Crystals that contain phosphorus: transverse speed of sound, longitudinal speed of sound and bulk modulus

Here we consider 10 crystals that contain phosphorus and report their transverse speed of sound, longitudinal speed of sound and bulk modulus, which were calculated at the SevenNet-l3i5 level with SevenNet 0.13.0.

| crystal | transverse speed of sound (km/s) | longitudinal speed of sound (km/s) | bulk modulus (GPa) |
|---|---|---|---|
| Ba3ZnP2O (P4/mmm) | 1.80 | 3.65 | 38.1 |
| MgZn2Si2GeP6 (Cm) | 2.61 | 5.28 | 58.8 |
| LiIn3P2Te2 (P-4m2) | 1.99 | 3.49 | 31.9 |
| Al4In4SbAs3P4 (Cm) | 2.69 | 4.83 | 57.4 |
| Al2AsP (R-3m) | 3.16 | 6.06 | 90.3 |
| Al6As5P (P3m1) | 3.09 | 5.73 | 68.5 |
| Al2Ga5InP8 (I-4) | 3.24 | 5.79 | 72.2 |
| AlGa2In5Sb5P3 (Pm) | 1.98 | 3.76 | 44.2 |
| Al6PN5 (Cm) | 5.08 | 9.40 | 165.6 |
| GaIn3Sb2P2 (R3m) | 1.92 | 3.63 | 41.5 |

The highest longitudinal speed of sound in the table belongs to Al6PN5 (9.40 km/s), and the lowest to LiIn3P2Te2 (3.49 km/s). Crystals with a higher longitudinal speed of sound tend to have a higher bulk modulus as well. Not every pair follows this pattern. Although Ba3ZnP2O has a higher longitudinal speed of sound than GaIn3Sb2P2, 3.65 km/s versus 3.63 km/s, its bulk modulus of 38.1 GPa is lower than that of GaIn3Sb2P2, which is 41.5 GPa. If we separate the 6 crystals that contain aluminium from the rest, their mean longitudinal speed of sound is 5.93 km/s, against 4.01 km/s for the others.